Table of refractive index at 193 nm, refractive index at 589 nm and extinction coefficient at 193 nm for crystals that contain oxygen

The following table contains calculated values: the refractive index at 193 nm, refractive index at 589 nm and extinction coefficient at 193 nm of 11 crystals that contain oxygen, obtained with r2SCAN (shifted to the QSGW gap) in VASP.

```
crystal           structure  refractive index at 193 nm  refractive index at 589 nm  extinction coefficient at 193 nm
SiGeO4                  I-4                        1.49                       1.430                               0.0
GeSiO3     cubic perovskite                        3.19                       2.414                               1.6
La2AlGaO6               R-3                        2.31                       1.968                               0.0
LaScAl2O6             P-3m1                        2.10                       1.820                               0.0
Ti2SnPbO6              I4mm                        2.88                       2.328                               0.9
TiGeO3     cubic perovskite                        2.40                       2.876                               2.4
GeCO4                   I-4                        1.67                       1.579                               0.0
PbTiO3                 P4mm                        3.26                       2.276                               0.9
La2ScAlO6               R-3                        2.35                       1.980                               0.0
La2AlInO6               R-3                        2.31                       1.946                               0.0
Ba2BiSbO6               R-3                        2.52                       2.086                               0.7
```

A tendency can be seen in the table: a higher refractive index at 589 nm mostly comes with a higher extinction coefficient at 193 nm. Averaged over the 3 crystals that contain titanium, the refractive index at 589 nm is 2.493. For the remaining crystals the mean is 1.903. The refractive index at 589 nm ranges from 1.430 for SiGeO4 to 2.876 for TiGeO3.